# Point defects in crystals that contain platinum and their calculated distance to the site's neighbours and gap between filled and empty levels

We computed the distance to the site's neighbours and gap between filled and empty levels of 16 point defects in crystals that contain platinum with r2SCAN in VASP. The values are listed below.

```
crystal     crystal structure                             defect  mean distance to neighbours (Å)  gap between filled and empty levels (eV)
Na2PtH6                 Fm-3m         Pb-doped, cell of 36 atoms                            2.679                                     0.000
YPtBi            half-Heusler         Sb-doped, cell of 24 atoms                            2.837                                     0.000
PtS                  P4_2/mmc         Fe-doped, cell of 32 atoms                            2.286                                     0.418
Cs2PtI6                 Fm-3m                             25% Ba                            3.918                                     0.000
ZrTiPt2Si2             Pmn2_1         Ga-doped, cell of 24 atoms                            2.662                                     0.000
PtAs2                    Pa-3         Co-doped, cell of 24 atoms                            2.390                                     0.000
K2PtCl4                P4/mmm         Sb-doped, cell of 28 atoms                            2.649                                     1.184
K2PtF6                  P-3m1                            16.7% O                            1.875                                     1.044
PtSnSe4                  Imma         Fe-doped, cell of 24 atoms                            2.469                                     0.000
PtTe2                       –                     4.17% P, sheet                            2.384                                     0.363
Rb2PtCl4               P4/mmm         Bi-doped, cell of 28 atoms                            2.722                                     1.303
ZrPtSe2S2                   –                      25% Cl, sheet                            2.849                                     0.000
Pt2SnS6                     –  Se-doped, sheet, cell of 27 atoms                            2.621                                     1.637
PtSe2                       –  Hf-doped, sheet, cell of 36 atoms                            2.678                                     1.304
Cs2PtC2                 P-3m1         Ir-doped, cell of 30 atoms                            1.966                                     0.000
PtP2                     Pa-3         Ni-doped, cell of 24 atoms                            2.324                                     0.579
```

- Knowing the distance to the site's neighbours of a crystal in this set tells one little about its gap between filled and empty levels.
- The distance to the site's neighbours is largest for Cs2PtI6 with 25% Ba (3.918 Å) and smallest for K2PtF6 with 16.7% O (1.875 Å).
- Although the distance to the site's neighbours of Pb-doped Na2PtH6 (2.679 Å) is close to that of Bi-doped Rb2PtCl4 (2.722 Å), the two differ clearly in gap between filled and empty levels, with 0.000 eV and 1.303 eV.